We calculated the minimum optical phonon frequency, mean nearest-neighbour distance and maximum zone-centre phonon frequency without LO shift of 8 crystals of space group R3. The method was PET-MAD-S 1.6, and the program was UPET. Unlike the other columns, the mean atomic mass follows directly from the formula.

\begin{tabular}{lrrrr}
\hline
crystal & mean atomic mass (u) & min. optical phonon at Γ (cm⁻¹) & mean nearest-neighbour distance (Å) & max. phonon at Γ, no LO shift (cm⁻¹) \\
\hline
V2AgHO6 & 30.68 & -1497.69 & 1.6957 & 1244.33 \\
MgCdGe2O6 & 37.80 & 137.43 & 1.9255 & 705.72 \\
MgCdSn2O6 & 47.01 & 121.28 & 2.0652 & 638.14 \\
MgCdPb2O6 & 64.71 & 98.80 & 2.1321 & 570.98 \\
GeSn6C5 & 70.41 & 82.13 & 2.2313 & 597.43 \\
Al7As6P & 47.81 & 104.74 & 2.4312 & 404.17 \\
Ag3SBr & 87.11 & 33.31 & 2.5841 & 275.02 \\
Ag3SI & 96.51 & 30.22 & 2.6420 & 255.05 \\
\hline
\end{tabular}

- In most cases, a crystal with a higher maximum zone-centre phonon frequency without LO shift has a smaller mean nearest-neighbour distance. This is a tendency, not a law.
- MgCdPb2O6 and GeSn6C5 are a counterexample. With 597.43 cm⁻¹ against 570.98 cm⁻¹, GeSn6C5 has the higher maximum zone-centre phonon frequency without LO shift. But its mean nearest-neighbour distance is larger: 2.2313 Å, against 2.1321 Å for MgCdPb2O6.
- The series MgCdGe2O6 1.9255 Å, MgCdSn2O6 2.0652 Å, MgCdPb2O6 2.1321 Å replaces one element by heavier members of its group. The mean nearest-neighbour distance rises each time.

Look for negative numbers in the frequency column. Each one is an imaginary frequency. A structure with such a frequency is not stable in this form. Not every crystal here may be possible to make. Calculations of this kind cannot tell, and some are known only on paper.